### Minimum direct gap and electron affinity in films with (001) faces, calculated values

The minimum direct gap and electron affinity shown for these 9 films with (001) faces come from PBEsol calculations run in VASP 6.6.1.

```
crystal         crystal structure                     film  minimum direct gap (eV)  electron affinity (eV)
Na2Li3I5(001)                   –  15 Å, Na at the surface                      4.1                     1.5
NaCl(001)               rock salt                   11.2 Å                      5.0                     1.7
HfO2(001)                P4_2/mnm                    6.4 Å                      4.3                     2.3
MgS(001)                rock salt                   10.4 Å                      3.3                     2.7
ZnSi2SnO6(001)               C2/c                    5.1 Å                      4.0                     2.8
Na4SnS4(001)              P-42_1c                    3.5 Å                      2.3                     3.4
InI(001)                     Cmcm                    9.4 Å                      1.6                     3.6
InSe(001)                    Pnnm                    6.2 Å                      0.7                     4.7
TaAlSeO3(001)                   –  10 Å, Se at the surface                      1.4                     4.9
```

A larger minimum direct gap mostly goes with a smaller electron affinity. Compared with Na2Li3I5(001), NaCl(001) has the larger minimum direct gap (5.0 eV against 4.1 eV) and still the larger electron affinity (1.7 eV against 1.5 eV). At 4.9 eV, the electron affinity of TaAlSeO3(001) is the largest in the table. That of Na2Li3I5(001), at 1.5 eV, is the smallest. Crystals that contain sodium, 3 in number, average 2.2 eV in electron affinity. The remaining ones average 3.5 eV.